Crystals that contain molybdenum, with calculated shear modulus, bulk modulus, transverse speed of sound and volume per atom

This entry gives shear modulus, bulk modulus, transverse speed of sound and volume per atom for 20 crystals that contain molybdenum. The values come from PET-MAD-S 1.6 calculations in UPET.

| crystal | shear modulus (GPa) | bulk modulus (GPa) | transverse speed of sound (km/s) | volume per atom (Å³) |
|---|---|---|---|---|
| TiNb2MoN4 (P-6m2) | 200.4 | 262.8 | 5.1 | 10.36 |
| NbMo3C2N2 (P3m1) | 166.1 | 264.8 | 4.4 | 10.49 |
| W2MoSi5Ge (Fmm2) | 165.1 | 191.6 | 4.2 | 13.58 |
| Zr2WMo3N6 (Cm) | 142.1 | 260.6 | 3.9 | 10.86 |
| WMoSiB (P3m1) | 138.2 | 236.4 | 3.7 | 13.01 |
| WMoC (P3m1) | 124.9 | 289.0 | 3.1 | 12.48 |
| ZrMoCN (R3m) | 120.5 | 264.1 | 3.9 | 11.33 |
| ReWMoO9 (P3m1) | 114.6 | 221.7 | 4.3 | 13.46 |
| WMo6 (Fmmm) | 104.3 | 182.3 | 3.0 | 15.84 |
| VMoC (I-4m2) | 98.0 | 208.8 | 3.6 | 11.87 |
| ZrMoSiC (R3m) | 93.4 | 187.8 | 3.8 | 14.45 |
| HfW2MoSi5 (Cm) | 92.8 | 195.5 | 3.1 | 14.56 |
| VMo3 (Immm) | 92.2 | 186.0 | 3.1 | 15.07 |
| NbMo4 (Fmmm) | 87.1 | 165.8 | 3.0 | 16.19 |
| TaMo2 (Fmmm) | 85.5 | 173.6 | 2.6 | 16.40 |
| VMoSi2 (Pmmm) | 78.3 | 178.7 | 3.5 | 13.38 |
| PtIrMo6 (P-4m2) | 77.7 | 213.8 | 2.4 | 15.40 |
| Nb2WMo (Cmm2) | 64.4 | 154.2 | 2.4 | 16.97 |
| ScVMo2 (P2/m) | 61.6 | 163.4 | 2.9 | 16.18 |
| WMo (R-3m) | 34.4 | 215.8 | 1.6 | 16.28 |

Shear modulus and transverse speed of sound tend to rise together. Where the shear modulus is higher, the transverse speed of sound is mostly higher. Compare WMoC with ZrMoSiC. WMoC has the higher shear modulus (124.9 GPa against 93.4 GPa), but its transverse speed of sound is lower (3.1 km/s against 3.8 km/s).